We calculated the densities of states near the Fermi level of 9 crystals that contain calcium with PW91. The calculations used FLEUR. The table gives the results. The crystal structures were relaxed with PBEsol beforehand. Unlike the other columns, the mean atomic mass needs no calculation. The formula gives it.

```
crystal             DOS within 0.2 eV of the Fermi level (states/eV per atom)  mean atomic mass (u)
CaFe2P2 (I4/mmm)                                                        0.405                  42.7
Ca2Ga3Pb3 (P-4m2)                                                       0.424                 113.9
Ca2Ge (P6_3/mmc)                                                        0.084                  50.9
Ca2CuO3 (Immm)                                                          0.117                  31.9
CaTiCd4Sb4 (P2/m)                                                       0.409                 102.5
CaPt5 (P6/mmm)                                                          0.572                 169.2
Ca2Sn3Pb3 (P-4m2)                                                       0.367                 132.2
CaNb2PbO6 (P4/mmm)                                                      0.329                  52.9
CaPd2Si2 (I4/mmm)                                                       0.516                  61.8
```

- The highest density of states near the Fermi level in the table belongs to CaPt5 (0.572 states/eV per atom). The lowest density of states near the Fermi level belongs to Ca2Ge (0.084 states/eV per atom).
- In most cases, a higher mean atomic mass goes with a higher density of states near the Fermi level.
- Compare Ca2Sn3Pb3 with CaPd2Si2. The mean atomic mass of Ca2Sn3Pb3 is higher, at 132.2 u against 61.8 u. But its density of states near the Fermi level is lower, at 0.367 states/eV per atom against 0.516 states/eV per atom.
- Likewise, CaNb2PbO6 has a higher mean atomic mass than CaFe2P2 (52.9 u vs. 42.7 u) but a lower density of states near the Fermi level (0.329 states/eV per atom vs. 0.405 states/eV per atom).